## Point defects in crystals that contain niobium: substitution energy and maximum gap near the Fermi level

GPAW calculations at the PBE level were carried out for 7 point defects in crystals that contain niobium, and the resulting substitution energy and maximum gap near the Fermi level are tabulated below.

```
crystal	crystal structure	defect	substitution energy (eV)	max. gap near the Fermi level (eV)
Li2TaNbS6	Pmc2_1	Hf-doped, cell of 40 atoms	-0.49	0.25
TaNb2N3	Cm	Mo-doped, cell of 36 atoms	1.75	0.40
NbCu3Se4	P-43m	Te-doped, cell of 32 atoms	0.47	1.30
KNbO3	R3m	W-doped, cell of 35 atoms	2.33	1.56
NaNbO3	R3c	Zr-doped, cell of 30 atoms	0.69	2.84
YNbO4	P2/c	H-doped, cell of 24 atoms	5.08	3.01
LaNbO4	I4_1/a	Sn-doped, cell of 24 atoms	6.65	3.92
```

Where the substitution energy is higher, the maximum gap near the Fermi level is, as a rule, larger too. Against this trend, the maximum gap near the Fermi level of Mo-doped TaNb2N3 (0.40 eV) is smaller than that of Te-doped NbCu3Se4 (1.30 eV), even though the substitution energy of Mo-doped TaNb2N3 (1.75 eV) is higher than that of Te-doped NbCu3Se4 (0.47 eV). Averaged over the 4 crystals that contain oxygen, the substitution energy is 3.69 eV. For the other crystals the average is 0.58 eV.

For the defect energies, neutral defects and exchange of atoms with the pure elements are assumed.